Calculated mean nearest-neighbour distance and formation energy of 20 crystals that contain gold. Method PBEsol, program VASP 6.6.1. The mean atomic mass is not calculated but taken from the formula.

| crystal | mean atomic mass (u) | mean nearest-neighbour distance (Å) | formation energy (eV/atom) |
|---|---|---|---|
| Cs2AgAuO2 (C2/m) | 100 | 2.33 | -0.83 |
| Pr2Au2Sn (P4/mbm) | 159 | 2.93 | -0.76 |
| YAuTe2 (P3m1) | 135 | 2.85 | -0.73 |
| CeAuSb2 (P4/nmm) | 145 | 3.00 | -0.71 |
| Al2AgAuS4 (P222_1) | 61 | 2.32 | -0.68 |
| Sr2Au3PdGe4 (Ibam) | 116 | 2.71 | -0.58 |
| Au6AsPO8 (P23) | 88 | 1.90 | -0.38 |
| GaAuS2 (I-42d) | 83 | 2.34 | -0.37 |
| InAu4Sn (C2) | 170 | 2.83 | -0.11 |
| Au2Ge2Te5 (P3m1) | 131 | 2.84 | -0.08 |
| Cu2AuSn (Ama2) | 111 | 2.62 | -0.03 |
| InAu7O4 (C2/m) | 130 | 2.06 | 0.00 |
| GaAu4Sb (R3) | 163 | 2.77 | 0.00 |
| In2Ni3Au (P-6m2) | 100 | 2.54 | 0.03 |
| MnCoNi5Au (Pmmm) | 76 | 2.48 | 0.03 |
| InAu9Sn2 (P-6m2) | 177 | 2.75 | 0.05 |
| AuPt3 (Cu3Au type) | 196 | 2.80 | 0.06 |
| AuSb3 (P4/mmm) | 141 | 2.76 | 0.08 |
| Au2SnCO (Amm2) | 108 | 2.05 | 0.37 |
| Au4BN2Cl (P4/mmm) | 108 | 2.00 | 0.53 |

Mostly, a crystal with a higher mean atomic mass also has a larger mean nearest-neighbour distance. An exception is InAu9Sn2: its mean atomic mass is higher than that of YAuTe2 (177 u against 135 u), yet its mean nearest-neighbour distance is smaller (2.75 Å against 2.85 Å). Mean nearest-neighbour distance ranges from 1.90 Å for Au6AsPO8 to 3.00 Å for CeAuSb2.